### A comparison of volume per atom, density and formation energy across crystals of four elements

This table collects calculated volume per atom, density and formation energy for 12 crystals of four elements. The calculations were carried out in VASP with r2SCAN. The mean atomic mass was not calculated but simply worked out from each formula.

| crystal | mean atomic mass (u) | volume per atom (Å³) | density (g/cm³) | formation energy (eV/atom) |
|---|---|---|---|---|
| Ti3TaNbRu5 (Pm) | 92 | 14.98 | 10.230 | −0.6364 |
| Zr4Hf8AlGa3 (Fmm2) | 127 | 20.62 | 10.213 | −0.1657 |
| HfNiPt2Si4 (Pm) | 92 | 15.38 | 9.983 | −0.5178 |
| TaNbWP3 (Amm2) | 92 | 15.37 | 9.916 | −0.8502 |
| TiTaPb2O6 (P4/mmm) | 74 | 12.87 | 9.541 | −2.4525 |
| Zr2Nb2CN3 (P4mm) | 53 | 11.57 | 7.574 | −1.4517 |
| TlCuSeS (Pmm2) | 95 | 23.97 | 6.564 | −0.3039 |
| ScTlCu2O4 (P-6m2) | 55 | 13.98 | 6.540 | −1.6305 |
| Si3SnPbC3 (Pm) | 56 | 15.57 | 5.950 | 0.4234 |
| CrW2MoO12 (I4/mmm) | 44 | 13.30 | 5.521 | −1.8962 |
| MgAg2GeSe4 (Ama2) | 79 | 26.04 | 5.010 | −0.4263 |
| Mg2InCuSe4 (P1) | 68 | 25.44 | 4.430 | −0.9681 |

In most cases a larger volume per atom goes with a higher formation energy. MgAg2GeSe4 and Si3SnPbC3 are a case where the tendency fails, since MgAg2GeSe4 has the larger volume per atom (26.04 Å³ compared with 15.57 Å³) but a formation energy that is lower (−0.4263 eV/atom compared with 0.4234 eV/atom). Likewise, Mg2InCuSe4 has a larger volume per atom than HfNiPt2Si4 (25.44 Å³ and 15.38 Å³ respectively), but the formation energy of Mg2InCuSe4 is lower, with −0.9681 eV/atom against −0.5178 eV/atom.